12 crystals that contain cadmium. Columns: elastic constant C44, elastic constant C11 and effective electron mass. Values calculated with PBEsol, run in VASP.

```
crystal               C44 (GPa)  C11 (GPa)  electron mass (mₑ)
In2CdSnP4 (I-42m)          42.2         93                0.04
LiCdP (half-Heusler)       42.4        108                0.07
MgZnCd2Se4 (R3m)           14.5         80                0.09
Na2Cd3Se4 (P-43m)          11.3         52                0.11
Ga2CdS4 (spinel)           48.5         96                0.11
ZnCd3S4 (P-4m2)            28.7         98                0.13
MgCdSe2 (I-42d)            21.9         61                0.14
LiAlCd2Te4 (I-42m)         19.1         47                0.14
Cd2Sb2O7 (Fd-3m)           88.8        278                0.19
Cs2CdPbI6 (Fm-3m)           5.2         38                0.20
Mg2ZnCdSe4 (R-3m)          31.7        114                0.22
ZrCdO3 (R3c)               69.7        298                0.41
```

Of all entries, ZrCdO3 has the largest effective electron mass and In2CdSnP4 the smallest (0.41 mₑ and 0.04 mₑ). Effective electron mass and elastic constant C11 show no consistent trend here.